## Computed values for crystals of space group P4/mmm that contain germanium: lattice parameter a, longitudinal speed of sound and Debye temperature

The table lists the lattice parameter a, longitudinal speed of sound and Debye temperature of 7 crystals of space group P4/mmm that contain germanium, calculated with PBE in CP2K.

| crystal | a (Å) | longitudinal speed of sound (km/s) | elastic Debye temperature (K) |
|---|---|---|---|
| Pd2SiGe | 4.4367 | 4.37 | 217.99 |
| GeSnSeS | 4.1228 | 4.40 | 290.74 |
| HfRu2Ge | 3.1906 | 4.93 | 320.16 |
| Ge4Se3S | 3.9797 | 4.77 | 341.91 |
| Ge2SeS | 3.9375 | 5.02 | 366.29 |
| HfGeN2 | 3.2203 | 5.57 | 428.28 |
| WSiGe | 3.2863 | 6.08 | 510.71 |

As a tendency, a higher Debye temperature goes with a higher longitudinal speed of sound. A few crystals may depart from it. Not every pair follows the tendency. Ge4Se3S has the higher Debye temperature (341.91 K, compared with 320.16 K for HfRu2Ge), yet its longitudinal speed of sound is lower (4.77 km/s, compared with 4.93 km/s). No crystal in the table has a Debye temperature above that of WSiGe, which is 510.71 K, and none has one below that of Pd2SiGe, which is 217.99 K.